# Results for crystals that contain aluminium: density, mean nearest-neighbour distance and formation energy

Calculated density, mean nearest-neighbour distance and formation energy for 18 crystals that contain aluminium are tabulated here. Method: MACE-MPA-0, program: MACE. Only the mean atomic mass is not computed here. It is derived from the formula.

\begin{tabular}{lrrrr}
\hline
crystal & density (g/cm³) & mean nearest-neighbour distance (Å) & formation energy (eV/atom) & mean atomic mass (u) \\
\hline
AlAu (CsCl type) & 11.2 & 2.7873 & -0.26 & 112.0 \\
TaAl (P4/mmm) & 10.4 & 2.8190 & -0.22 & 104.0 \\
Al3GaPt2 (Pn-3m) & 8.5 & 2.5762 & -0.82 & 90.1 \\
Al3Ni9C (P4/mmm) & 7.2 & 2.2348 & -0.37 & 47.8 \\
La2AlRuO6 (P4/mmm) & 7.0 & 2.0696 & -2.78 & 50.2 \\
SrAl2PbO6 (Imm2) & 6.6 & 2.0042 & -2.44 & 44.5 \\
TiAl2PbO6 (R32) & 6.4 & 1.9249 & -2.50 & 40.5 \\
AlGa3O6 (R32) & 5.7 & 1.9296 & -2.27 & 33.2 \\
AlGaCu2O4 (P-6m2) & 5.5 & 1.8985 & -1.83 & 36.0 \\
AlBiO4 (P3\_121) & 5.1 & 1.8273 & -1.65 & 50.0 \\
Al2Ga2In4Sb3As5 (Amm2) & 5.0 & 2.5906 & -0.23 & 87.0 \\
AlInAs2 (R3m) & 4.6 & 2.5194 & -0.33 & 72.9 \\
ScZrAl (P3m1) & 4.4 & 2.8728 & -0.33 & 54.4 \\
Y3AlSi6N8O6 (Cm) & 4.0 & 1.7707 & -2.02 & 27.9 \\
Al5Cd (P2/m) & 3.9 & 2.8549 & 0.08 & 41.2 \\
Al4GaBN6 (Cm) & 3.8 & 1.7962 & -1.10 & 22.7 \\
Al7Ag (Pmmm) & 3.7 & 2.8378 & 0.00 & 37.1 \\
Al5Sb2P3 (C2) & 3.3 & 2.4368 & -0.41 & 47.1 \\
\hline
\end{tabular}

The formation energy spans -2.78 eV/atom (La2AlRuO6) to 0.08 eV/atom (Al5Cd). In most cases a higher formation energy comes with a larger mean nearest-neighbour distance.

The comparison between Al4GaBN6 and La2AlRuO6 breaks the pattern. The formation energy is -1.10 eV/atom for Al4GaBN6 and -2.78 eV/atom for La2AlRuO6, but the mean nearest-neighbour distance of Al4GaBN6, 1.7962 Å, is smaller than the 2.0696 Å found for La2AlRuO6. AlBiO4 against SrAl2PbO6 breaks the tendency too. The formation energy of AlBiO4 is higher (-1.65 eV/atom vs. -2.44 eV/atom), but its mean nearest-neighbour distance, 1.8273 Å, is smaller than the 2.0042 Å of SrAl2PbO6. Mean formation energy: -2.21 eV/atom for the 7 crystals that contain oxygen, -0.36 eV/atom for the rest.